Calculated electron affinity, ionisation energy and band gap of single layers

The table lists the electron affinity, ionisation energy and band gap of 11 single layers, all calculated with r2SCAN in VASP 6.6.1. The geometries used here came from an earlier relaxation with PBEsol.

```
crystal     electron affinity (eV)  ionisation energy (eV)  band gap (eV)
HgGeCl6                       4.87                   7.806           2.93
ZrHf2PtS8                     5.38                   6.518           1.13
PtSnS4                        4.88                   6.365           1.49
ZrHf2Se2S4                    5.10                   6.185           1.09
Bi4Sb2S9                      5.13                   6.080           0.95
Sb2PICl2                      3.97                   5.164           1.20
Bi2Sb2Te5S                    4.28                   5.160           0.88
GeSnSb4Te8                    4.11                   4.696           0.58
Zr3Cl4F2                      2.85                   4.195           1.35
SbP                           3.69                   4.093           0.40
GeTe                          3.42                   4.046           0.63
```

The electron affinity ranged from 2.85 eV for Zr3Cl4F2 to 5.38 eV for ZrHf2PtS8. Crystals with a higher ionisation energy mostly had a larger electron affinity as well. One counterexample was HgGeCl6, whose ionisation energy of 7.806 eV was higher than that of Bi4Sb2S9, at 6.080 eV. Its electron affinity, 4.87 eV, was nevertheless smaller than the 5.13 eV found for Bi4Sb2S9. Splitting the table into the 5 crystals that contain sulfur and the rest gave mean electron affinities of 4.95 eV and 3.82 eV.